Computed elastic constant C13, elastic constant C44 and density of crystals of space group R3m

Below are elastic constant C13, elastic constant C44 and density of 17 crystals of space group R3m, calculated with MACE-MPA-0 using MACE.

```
crystal      C13 (GPa)  C44 (GPa)  density (g/cm³)
MgSnSeC          25.30          5             4.41
Ga2In2Sb3N       33.49         15             5.62
In7Sb3P4         32.93         16             5.04
RbScPBr          25.57         16             3.53
Li4CdAu2Sn       24.43         17             7.77
Ge4TeSe3         25.26         18             5.43
Zn4CdTeS4        33.61         18             4.52
Al2Ga2InSb5      26.82         20             4.91
Al4InSb5         28.80         20             4.45
Li4In2CoCu       17.01         25             5.07
Si9C             50.55         41             2.37
LaLuBiAs         44.97         49             8.39
HfVSiC           95.10         52             8.15
ZnGeN2           69.50         63             5.68
Ti2TaNbCo8      154.72         65             9.23
TiTa2Co9        133.88         78            10.77
Co7W3Mo3        167.34         85            12.71
```

As a rule, the entries with a higher density are also those with a higher elastic constant C44. Ga2In2Sb3N and Si9C go against this: Ga2In2Sb3N has the higher density of the two (5.62 g/cm³ against 2.37 g/cm³), yet its elastic constant C44 is lower, 15 GPa against 41 GPa. Of all entries, Co7W3Mo3 has the highest density (12.71 g/cm³) and Si9C the lowest (2.37 g/cm³).